In this example we consider 14 indium-doped crystals that contain tin. For each of them the change in volume per atom and distance to the site's neighbours were calculated at the LDA level using CP2K, and the results are collected in the following table.

```
crystal     crystal structure                      defect  change in volume (%)  mean distance to neighbours (Å)
CdSnSe2                P4/mmm  In-doped, cell of 32 atoms                   0.6                             2.94
SnPb3S4                  Cmmm  In-doped, cell of 32 atoms                  -0.6                             2.89
MgAg2SnTe4              I-42m  In-doped, cell of 40 atoms                   0.7                             2.82
GeSn                     P3m1  In-doped, cell of 24 atoms                  -0.4                             2.71
TiSn3Se8                P-3m1  In-doped, cell of 36 atoms                  -1.2                             2.71
SnSeS                  I4_1md  In-doped, cell of 24 atoms                  -0.5                             2.67
ZnCdSn2As4                I-4  In-doped, cell of 40 atoms                   1.8                             2.63
Ge2Sn                    P3m1  In-doped, cell of 24 atoms                   1.7                             2.59
MgSnAsP            I2_12_12_1  In-doped, cell of 32 atoms                   0.1                             2.57
MoSnS4                  P-6m2  In-doped, cell of 24 atoms                   0.2                             2.55
Si2Ge3Sn                 P3m1  In-doped, cell of 48 atoms                  -0.2                             2.54
Si3Ge2Sn                 P3m1  In-doped, cell of 24 atoms                  -0.2                             2.53
Si3Ge3Sn2                P3m1  In-doped, cell of 32 atoms                  -0.2                             2.52
Si4SnC5                  P3m1  In-doped, cell of 40 atoms                   0.0                             2.11
```

If we compare distance to the site's neighbours and change in volume per atom, no consistent pattern emerges in this set. The distance to the site's neighbours ranges from 2.11 Å for In-doped Si4SnC5 to 2.94 Å for In-doped CdSnSe2.